**Calculated volume per atom, density and band gap for crystals of three elements**

The table lists volume per atom, density and band gap for 15 crystals of three elements, calculated at the r2SCAN+D3(BJ) level with VASP. Mean atomic masses are taken from the formulas, not from the calculations.

| crystal | volume per atom (Å³) | mean atomic mass (u) | density (g/cm³) | band gap (eV) |
|---|---|---|---|---|
| SiCN2 (Pmn2_1) | 8.863 | 17 | 3.2 | 2.005 |
| H2SO3 (P1) | 10.389 | 14 | 2.2 | 5.856 |
| GaAgO2 (P4/mmm) | 12.618 | 52 | 6.9 | 0.000 |
| B7SbP8 (Pmm2) | 16.934 | 28 | 2.7 | 0.000 |
| BiClO (P4/nmm) | 18.496 | 87 | 7.8 | 3.010 |
| Re4Se5S3 (Cm) | 19.682 | 103 | 8.7 | 0.000 |
| LaAlS3 (cubic perovskite) | 19.922 | 52 | 4.4 | 0.341 |
| AgAuS2 (C2/m) | 20.006 | 92 | 7.7 | 0.000 |
| ZrMoS4 (P-6m2) | 20.022 | 53 | 4.4 | 0.000 |
| Mo4Se7S (Cm) | 20.147 | 81 | 6.7 | 0.969 |
| Nb4TeS7 (P3m1) | 20.385 | 60 | 4.9 | 0.000 |
| HfPtS4 (P2/m) | 20.478 | 84 | 6.8 | 0.981 |
| Sb2S2O (C2/m) | 21.804 | 65 | 4.9 | 1.442 |
| Zr2SeS3 (P-3m1) | 23.476 | 60 | 4.2 | 0.877 |
| GaCuBr4 (P2/m) | 24.666 | 75 | 5.1 | 0.522 |

With densities of 7.8 g/cm³ and 7.7 g/cm³, BiClO and AgAuS2 are almost alike in density, yet their band gaps differ clearly: 3.010 eV against 0.000 eV. No clear link between density and band gap appears among these crystals. The 4 crystals that contain oxygen have a mean band gap of 2.577 eV, the others one of 0.518 eV.